Calculations with SCAN in GPAW give the effective electron mass and minimum direct gap for the 11 crystals that contain oxygen in the table below. Before these calculations, the structures were relaxed with a different method, PBEsol. The mean atomic mass column is read off the formula of each crystal and was not calculated.

<table>
<tr><th>crystal</th><th>mean atomic mass (u)</th><th>electron mass (mₑ)</th><th>minimum direct gap (eV)</th></tr>
<tr><td>NbGaO4 (C2/m)</td><td>37.77</td><td>1.7</td><td>4.34</td></tr>
<tr><td>CaMgC2O6 (R-3)</td><td>18.44</td><td>1.7</td><td>6.17</td></tr>
<tr><td>Sc2InBiO6 (Cm)</td><td>50.97</td><td>1.4</td><td>3.01</td></tr>
<tr><td>LaLuO3 (P3m1)</td><td>72.38</td><td>1.1</td><td>4.87</td></tr>
<tr><td>HfTiPb2O6 (P4mm)</td><td>73.68</td><td>0.9</td><td>2.36</td></tr>
<tr><td>Si2SnO6 (C2)</td><td>30.10</td><td>0.6</td><td>4.17</td></tr>
<tr><td>BaSi2PbO6 (Amm2)</td><td>49.67</td><td>0.5</td><td>3.78</td></tr>
<tr><td>RbLiTa2O6 (Pmm2)</td><td>55.03</td><td>0.5</td><td>2.74</td></tr>
<tr><td>Rb2TaNbO6 (Fm-3m)</td><td>54.08</td><td>0.4</td><td>2.19</td></tr>
<tr><td>K2TaNbO6 (Fm-3m)</td><td>44.80</td><td>0.4</td><td>2.29</td></tr>
<tr><td>SnSiO4 (Cmmm)</td><td>35.13</td><td>0.3</td><td>2.86</td></tr>
</table>

There is a tendency for the minimum direct gap and the effective electron mass to rise together: crystals with a larger minimum direct gap usually have a larger effective electron mass. BaSi2PbO6 and HfTiPb2O6 go against the tendency. Although the minimum direct gap of BaSi2PbO6 is larger (3.78 eV versus 2.36 eV), its effective electron mass is smaller than that of HfTiPb2O6 (0.5 mₑ versus 0.9 mₑ). Averaged over the 3 crystals that contain tantalum, the minimum direct gap is 2.41 eV, compared with 3.94 eV for the remaining crystals.